Below, the table shows the densities of states near the Fermi level of 18 crystals that contain nitrogen, as we calculate them with r2SCAN in VASP. The calculations use crystal structures that we relax beforehand with PBEsol. The column for mean atomic mass needs no calculation, since the formula alone determines it.

```
crystal	structure	DOS within 0.2 eV of the Fermi level (states/eV per atom)	mean atomic mass (u)
GdN	NiAs type	0.026	85.6
Mg4MnN4	P-43m	0.207	23.1
Sn2NCl	P-4m2	0.244	71.7
TaNbCN	R-3m	0.261	75.0
HfNbN2	P-6m2	0.334	74.9
GaGeN2	P6_3/mmc	0.335	42.6
HfTiRuN3	Imm2	0.351	61.6
Zr4Al2CN	P-3m1	0.360	55.6
TiNbCN	P4/mmm	0.364	41.7
TiTaNbN3	P3m1	0.401	60.6
TiNbN2	P4/nmm	0.427	42.2
V6CN2	P312	0.464	38.4
Zr2VN	P6_3/mmc	0.585	61.8
TiSeSN2	I-4m2	0.596	37.4
W4N3	I4/mmm	0.665	111.1
ZrV2N3	P-3m1	0.669	39.2
Mn6PtRuN2	P4/mmm	0.681	65.4
Ni4N	P-43m	0.852	49.8
```

For this set of crystals, knowing the mean atomic mass tells us little about the density of states near the Fermi level. Of all the crystals here, Ni4N shows the highest density of states near the Fermi level, at 0.852 states/eV per atom, while GdN shows the lowest density of states near the Fermi level, at 0.026 states/eV per atom.